Point defects in crystals that contain thallium: change in volume per atom, maximum atomic spin moment, maximum gap near the Fermi level and distance to the site's neighbours

This screening covers 9 point defects in crystals that contain thallium. For each crystal, the change in volume per atom, maximum atomic spin moment, maximum gap near the Fermi level and distance to the site's neighbours were computed at the PBEsol level using VASP.

```
crystal    crystal structure                                                                defect  change in volume (%)  max. spin moment of an atom (μB)  max. gap near the Fermi level (eV)  mean distance to neighbours (Å)
VTl3Se4                I-43m                                                              6.25% As                 -1.04                             0.170                                1.07                            2.363
Tl3AsS3                  R3m  Sn-doped, +1.6% biaxial strain in the (0001) plane, cell of 28 atoms                  0.46                             0.200                                0.53                            2.455
VTl3S4                 I-43m                                             I-doped, cell of 32 atoms                  2.73                             0.777                                1.64                            2.579
RbTlO                 P4/nmm                                             P-doped, cell of 24 atoms                 -7.36                             0.193                                0.32                            2.731
InTlSe2               I4/mcm                                                                25% Mg                 -0.12                             0.102                                0.23                            3.512
ScTlMo2O8              P-3m1                                                               4.17% P                  1.15                             0.285                                1.77                            2.298
TlBS3                 P2_1/c                                                              12.5% Si                  0.45                             0.158                                0.97                            3.102
Tl2SiF6                Fm-3m                                            Zn-doped, cell of 36 atoms                  0.99                             0.407                                2.63                            2.911
NaCa2TlI6               Amm2                                            Te-doped, cell of 30 atoms                 -0.39                             0.365                                2.62                            3.182
```

Of all crystals listed, Zn-doped Tl2SiF6 has the largest maximum gap near the Fermi level (2.63 eV). InTlSe2 with 25% Mg has the smallest maximum gap near the Fermi level (0.23 eV). Sorting by maximum gap near the Fermi level roughly sorts the crystals by maximum atomic spin moment as well. Where the maximum gap near the Fermi level is larger, the maximum atomic spin moment is usually larger. The trend does not hold for VTl3Se4 with 6.25% As and Sn-doped Tl3AsS3. VTl3Se4 with 6.25% As has a larger maximum gap near the Fermi level than Sn-doped Tl3AsS3 (1.07 eV and 0.53 eV). Its maximum atomic spin moment of 0.170 μB is still smaller than the 0.200 μB of Sn-doped Tl3AsS3.